# Table: net spin moment per atom and density of states near the Fermi level for crystals of space group Amm2

Here are the calculated net spin moment per atom and density of states near the Fermi level for 19 crystals of space group Amm2, obtained with r2SCAN in VASP. The structures used here were relaxed beforehand with PBEsol. The mean atomic mass column comes from the formula, not from the calculations.

| crystal | net moment per atom (μB) | mean atomic mass (u) | DOS within 0.2 eV of the Fermi level (states/eV per atom) |
|---|---|---|---|
| Mn5FeSn2 | 1.777 | 70.99 | 0.794 |
| AlFe3Ni3Sb | 1.022 | 61.54 | 0.741 |
| Fe2Co2NiPt | 1.736 | 80.55 | 0.711 |
| MnFePd3Pt3 | 1.168 | 126.91 | 0.623 |
| CoNiSi | 0.325 | 48.57 | 0.603 |
| Fe6CoNi | 2.340 | 56.59 | 0.599 |
| TiNbAl3Co | 0.272 | 46.78 | 0.548 |
| TiAl3CoW | 0.189 | 61.93 | 0.536 |
| MnFeNi3Pd3 | 1.295 | 75.77 | 0.518 |
| TiTaAl3Co | 0.252 | 61.45 | 0.502 |
| Co4Ir2WMo | 0.421 | 112.50 | 0.477 |
| FeCuBC | 0.493 | 35.55 | 0.445 |
| Co3PtSi4 | 0.247 | 60.53 | 0.306 |
| VMnAl2B2 | 0.223 | 30.24 | 0.277 |
| Co2PdPt3Si3 | 0.275 | 99.31 | 0.230 |
| VWO5 | 0.128 | 44.97 | 0.212 |
| Sr2ZrRuO6 | 0.212 | 46.35 | 0.192 |
| ZrCo2SnH6 | 0.287 | 33.38 | 0.160 |
| NbMoO5 | 0.131 | 38.41 | 0.143 |

In most cases, the crystal with the higher density of states near the Fermi level also has the larger net spin moment per atom. Compare TiAl3CoW with ZrCo2SnH6: density of states near the Fermi level 0.536 states/eV per atom against 0.160 states/eV per atom, net spin moment per atom 0.189 μB against 0.287 μB. The density of states near the Fermi level of TiAl3CoW is higher, and still its net spin moment per atom is smaller. With densities of states near the Fermi level of 0.603 states/eV per atom and 0.599 states/eV per atom, CoNiSi and Fe6CoNi are close in density of states near the Fermi level, yet their net spin moments per atom of 0.325 μB and 2.340 μB are not. Fe6CoNi has the largest net spin moment per atom in the table (2.340 μB). The smallest net spin moment per atom belongs to VWO5 (0.128 μB). For the 7 crystals that contain iron, the net spin moment per atom averages 1.404 μB. The remaining crystals average 0.247 μB.